# Summary of elastic constant C33, maximum zone-centre phonon frequency without LO shift and transverse speed of sound for crystals of three elements

Using tblite 0.8.0 with GFN1-xTB, we calculated the elastic constant C33, maximum zone-centre phonon frequency without LO shift and transverse speed of sound of 14 crystals of three elements. The table summarizes the values.

| crystal | structure | C33 (GPa) | max. phonon at Γ, no LO shift (cm⁻¹) | transverse speed of sound (km/s) |
|---|---|---|---|---|
| Si4PbC5 | R3m | 399 | 876 | 4.710 |
| B4AsP3 | I-42m | 296 | 763 | 6.094 |
| Mo6SbSe8 | R-3 | 167 | 289 | 2.047 |
| GaIn2P3 | P3m1 | 129 | 356 | 2.604 |
| Al7As5P2 | R3m | 125 | 429 | 2.982 |
| In4AsP3 | R-3m | 124 | 285 | 2.653 |
| Al4As3P | R3m | 124 | 415 | 2.934 |
| Al6As5P | P3m1 | 122 | 420 | 2.840 |
| SiGe3Sn2 | P3m1 | 122 | 362 | 1.888 |
| Al7As6P | R3 | 121 | 405 | 2.822 |
| Be4CdTe5 | I-4m2 | 119 | 635 | 2.716 |
| Al4AsP3 | I-42m | 101 | 392 | 3.670 |
| In7As5P2 | R3m | 88 | 340 | 1.744 |
| In4As3P | R3m | 87 | 335 | 1.711 |

The highest maximum zone-centre phonon frequency without LO shift in the table belongs to Si4PbC5 (876 cm⁻¹), and the lowest belongs to In4AsP3 (285 cm⁻¹). The maximum zone-centre phonon frequency without LO shift and the transverse speed of sound mostly move in the same direction. A crystal with a higher maximum zone-centre phonon frequency without LO shift usually also has a higher transverse speed of sound. One exception: Be4CdTe5 has a higher maximum zone-centre phonon frequency without LO shift than Al4AsP3 (635 cm⁻¹ against 392 cm⁻¹), while the transverse speed of sound of Be4CdTe5 is lower (2.716 km/s against 3.670 km/s). Averaged over the 4 crystals that contain indium, the maximum zone-centre phonon frequency without LO shift is 329 cm⁻¹, compared with 499 cm⁻¹ for the rest.